Calculated ionisation energy and electron affinity of sheets that contain sulfur

Calculations with PW91 in GPAW supplied the ionisation energy and electron affinity shown below for 6 sheets that contain sulfur. All structures used here had first been relaxed with PBE+D3(BJ).

```
crystal,form,ionisation energy (eV),electron affinity (eV)
WMo2S6,single layer,5.94,4.140
ZrHf3Se7S,2 layers,5.54,5.227
Hf3TiSe7S,2 layers,5.59,5.314
Hf2SnS6,2 layers,6.59,5.656
TiSeS,single layer,6.22,5.728
ZrSnS4,2 layers,6.59,6.487
```

In this table the largest electron affinity belongs to ZrSnS4 (6.487 eV) and the smallest to WMo2S6 (4.140 eV). On the whole, the ionisation energy is higher where the electron affinity is larger. One exception is ZrHf3Se7S: its electron affinity of 5.227 eV is larger than the 4.140 eV of WMo2S6, but its ionisation energy, 5.54 eV, is lower than that of WMo2S6, 5.94 eV.